## Computed values of distance to the site's neighbours and change in volume per atom for point defects in crystals that contain sulfur

The 8 point defects in crystals that contain sulfur in the table below are compared by their distance to the site's neighbours and change in volume per atom, which were computed with the chgnet package at the CHGNet 0.3.0+D3(BJ) level.

```
crystal,crystal structure,defect,mean distance to neighbours (Å),change in volume (%)
SiSeS,P3m1,"Ga-doped, cell of 27 atoms",2.49,0.528
WSeS,Cm,25% As,2.55,-1.145
Sn2SeS3,Cm,16.7% Cl,2.78,1.658
ZrTi2S6,P-3m1,"V-doped, cell of 36 atoms",2.40,-3.813
Ga3InS4,P3m1,"Al-doped, cell of 32 atoms",2.37,-0.021
Mg3Zn2S5,I4/mmm,6.67% Ag,2.68,0.450
SnSeS,C2/m,12.5% Nb,2.56,-1.781
GaS,P6_3/mmc,"As-doped, cell of 32 atoms",2.38,2.030
```

The two ends of the range of distance to the site's neighbours are Sn2SeS3 with 16.7% Cl, with the largest distance to the site's neighbours of 2.78 Å, and Al-doped Ga3InS4, with the smallest distance to the site's neighbours of 2.37 Å. In this table, the distance to the site's neighbours and the change in volume per atom do not seem to be related in any clear way. If the table is split into the 4 crystals that contain selenium and the others, the mean distance to the site's neighbours is 2.59 Å for the first group and 2.46 Å for the second.